# Table of effective electron mass and minimum direct gap for crystals that contain oxygen

LDA+U calculations in VASP supply the effective electron mass and minimum direct gap for the 12 crystals that contain oxygen of this table. The crystal structures were relaxed with PBEsol beforehand.

| crystal | electron mass (mₑ) | minimum direct gap (eV) |
|---|---|---|
| Sr3TeO6 (R-3) | 0.445 | 3.6 |
| ZrTiPb2O6 (Cm) | 0.342 | 2.8 |
| ZrTiPb2O6 (P4/mmm) | 0.267 | 2.2 |
| In2Pb3O5F2 (I4/mmm) | 0.479 | 2.1 |
| BaSn2PbO6 (P4/mmm) | 0.230 | 1.9 |
| SnTeO4 (Cmmm) | 0.442 | 1.8 |
| GeTeO4 (Cmmm) | 0.852 | 1.7 |
| Mn4ZnCdO8 (F222) | 1.020 | 1.6 |
| ScInCu2O4 (C2/m) | 0.471 | 1.6 |
| TiTeO4 (Cmmm) | 0.449 | 1.2 |
| Mg2Pt3O8 (P6_3mc) | 1.339 | 1.0 |
| Mg2Pd3O8 (P6_3mc) | 1.366 | 0.7 |

Where the effective electron mass is larger, the minimum direct gap is usually smaller. Compared with BaSn2PbO6, Sr3TeO6 has the larger effective electron mass (0.445 mₑ against 0.230 mₑ) and still the larger minimum direct gap (3.6 eV against 1.9 eV).